**Maximum atomic spin moment and maximum gap near the Fermi level of aluminium vacancies**

We report the maximum atomic spin moment and maximum gap near the Fermi level of 14 aluminium vacancies, calculated at the PBE level with GPAW. Before the calculations, the structures were relaxed using PBEsol.

```
crystal   crystal structure                                      defect  max. spin moment of an atom (μB)  max. gap near the Fermi level (eV)
Al6As5P                P3m1  Al vacancy (site 6 of 6), cell of 47 atoms                              0.18                                0.91
GaAl3N4               P-43m                Al vacancy, cell of 31 atoms                              0.22                                2.54
GaAlP2                 P3m1  Al vacancy (site 3 of 3), cell of 35 atoms                              0.21                                1.10
Al5GaP6                P3m1  Al vacancy (site 3 of 5), cell of 35 atoms                              0.19                                1.18
AlGa2As3               Imm2                Al vacancy, cell of 29 atoms                              0.10                                0.78
Al2O3                  C2/m  Al vacancy (6-fold site), cell of 29 atoms                              0.31                                4.80
AlGa2N3               I-4m2                Al vacancy, cell of 29 atoms                              0.22                                1.89
GaAlN2                 P3m1                Al vacancy, cell of 35 atoms                              0.24                                2.23
Al2GaN3                  Cm  Al vacancy (site 4 of 4), cell of 35 atoms                              0.23                                2.49
Al4SbAs3               P3m1  Al vacancy (site 1 of 4), cell of 31 atoms                              0.16                                0.75
ScAl3O6                  R3  Al vacancy (site 2 of 3), cell of 39 atoms                              0.24                                4.80
Al5As3P2                 Cm  Al vacancy (site 2 of 5), cell of 29 atoms                              0.14                                1.12
Al3GaO6                  R3  Al vacancy (site 2 of 3), cell of 39 atoms                              0.25                                4.51
AlGaO3                  R-3                Al vacancy, cell of 39 atoms                              0.25                                3.78
```

Crystals with a larger maximum atomic spin moment tend to have a larger maximum gap near the Fermi level as well. The trend does not hold for the Al vacancy in Al6As5P and the Al vacancy in Al5As3P2. Although the Al vacancy in Al6As5P has the larger maximum atomic spin moment (0.18 μB versus 0.14 μB), its maximum gap near the Fermi level of 0.91 eV is smaller than the 1.12 eV of the Al vacancy in Al5As3P2. The mean maximum atomic spin moment comes to 0.15 μB across the 4 crystals that contain arsenic, and to 0.24 μB across the others. At the two ends of the maximum atomic spin moment range sit the Al vacancy in Al2O3, with 0.31 μB, and the Al vacancy in AlGa2As3, with 0.10 μB.